Each of the 13 crystals of space group Cm in the table was calculated with PET-OMat-S in UPET 0.3.1, and the table gives the resulting shear modulus, maximum zone-centre phonon frequency without LO shift, minimum optical phonon frequency and mean nearest-neighbour distance.

```
crystal      shear modulus (GPa)  max. phonon at Γ, no LO shift (cm⁻¹)  min. optical phonon at Γ (cm⁻¹)  mean nearest-neighbour distance (Å)
VSi5SnC5                     110                                   888                              123                               1.9546
Fe2NiPdPt2                   109                                   254                              100                               2.6146
Sc3AlGaN5                    107                                   688                               73                               2.1316
TiTa3Nb2C3                    97                                   656                              115                               2.1768
SiGe                          53                                   467                               61                               2.4020
AlGa5As2P4                    45                                   424                               63                               2.3984
Co2NiRuSi8                    39                                   359                               80                               2.3364
Y2Sc3InSb6                    23                                   209                               36                               2.9862
In2B3Sb3As2                   22                                   621                               45                               2.3112
TiSnSe2S2                     20                                   351                               33                               2.4983
AlIn4SbAs5P                   15                                   326                               36                               2.5967
Bi3As                         15                                   149                               49                               2.9053
Sb4Te5Se                       8                                   167                               38                               2.9820
```

The shear modulus ranges from 8 GPa for Sb4Te5Se to 110 GPa for VSi5SnC5. As a rule, though not without exceptions, the minimum optical phonon frequency is higher for crystals whose shear modulus is higher. The comparison of Y2Sc3InSb6 with Bi3As runs against the tendency: the shear modulus of Y2Sc3InSb6 is higher (23 GPa against 15 GPa), whereas its minimum optical phonon frequency is lower (36 cm⁻¹ against 49 cm⁻¹). The comparison of TiSnSe2S2 with Sb4Te5Se also runs against the tendency. The shear modulus of TiSnSe2S2 is higher (20 GPa versus 8 GPa), but its minimum optical phonon frequency is lower (33 cm⁻¹ versus 38 cm⁻¹). Averaged over the 4 crystals that contain antimony, the shear modulus is 17 GPa, while the remaining crystals average 66 GPa.